### Electron affinity and minimum direct gap of films with (100) faces

Below are electron affinity and minimum direct gap for 8 films with (100) faces. They come from calculations with PBE+rVV10L, carried out in VASP. The crystal structures had been relaxed with PBEsol before these calculations.

<table>
<tr><th>crystal</th><th>crystal structure</th><th>film</th><th>electron affinity (eV)</th><th>minimum direct gap (eV)</th></tr>
<tr><td>Ca2SnO4(100)</td><td>Pbam</td><td>8.6 Å</td><td>4.1</td><td>1.6</td></tr>
<tr><td>KMg3Tl2Bi3(100)</td><td>–</td><td>7 Å, Tl at the surface</td><td>4.2</td><td>0.2</td></tr>
<tr><td>Ga3SbAs2(100)</td><td>Imm2</td><td>8.3 Å</td><td>4.0</td><td>1.0</td></tr>
<tr><td>LiInO2(100)</td><td>I4_1/amd</td><td>4.3 Å</td><td>3.6</td><td>2.0</td></tr>
<tr><td>SiGe3Sn2(100)</td><td>Imm2</td><td>8.3 Å, H-capped</td><td>4.0</td><td>0.4</td></tr>
<tr><td>AlGaInAs3(100)</td><td>Imm2</td><td>8.2 Å</td><td>4.1</td><td>1.1</td></tr>
<tr><td>AlGa2SbAs2(100)</td><td>Imm2</td><td>8.3 Å</td><td>4.1</td><td>0.7</td></tr>
<tr><td>KMgBi(100)</td><td>–</td><td>7 Å, K at the surface</td><td>3.3</td><td>0.3</td></tr>
</table>

The largest electron affinity in the table belongs to KMg3Tl2Bi3(100) (4.2 eV), the smallest to KMgBi(100) (3.3 eV). There is no clear link between minimum direct gap and electron affinity in this set.